Calculations with r2SCAN in VASP supplied the degree of spin polarisation near the Fermi level, net spin moment per atom and density of states near the Fermi level shown here for 9 crystals of space group I-4m2. Prior to these calculations, PBEsol was used to relax the structures. Only the formula is needed for the mean atomic mass, so it is not a result of the calculations.

| crystal | degree of spin polarisation (%) | net moment per atom (μB) | DOS within 0.2 eV of the Fermi level (states/eV per atom) | mean atomic mass (u) |
|---|---|---|---|---|
| YCoAgB2 | 11.89 | 0.244 | 0.550 | 55.5 |
| CaCoNiP2 | 15.54 | 0.312 | 0.369 | 43.9 |
| LaCoPtSi2 | 16.41 | 0.249 | 0.453 | 89.8 |
| CaCoNiAs2 | 21.06 | 0.328 | 0.418 | 61.5 |
| CaCoNiBi2 | 22.89 | 0.345 | 0.468 | 115.1 |
| CaCoNiSb2 | 28.70 | 0.300 | 0.483 | 80.2 |
| LaCoCuSi2 | 29.94 | 0.298 | 0.477 | 63.5 |
| TbCoAgB2 | 32.42 | 1.499 | 0.631 | 69.5 |
| ErCoAgB2 | 65.05 | 0.805 | 1.437 | 71.1 |

Across the table, degree of spin polarisation near the Fermi level mostly increases along with net spin moment per atom, so a larger net spin moment per atom tends to mean a higher degree of spin polarisation near the Fermi level. For CaCoNiAs2 (net spin moment per atom 0.328 μB, degree of spin polarisation near the Fermi level 21.06 %) and LaCoCuSi2 (net spin moment per atom 0.298 μB, degree of spin polarisation near the Fermi level 29.94 %), the tendency fails: the larger net spin moment per atom belongs to CaCoNiAs2, yet its degree of spin polarisation near the Fermi level is lower. The 3 crystals that contain boron have a mean net spin moment per atom of 0.849 μB, the others one of 0.305 μB.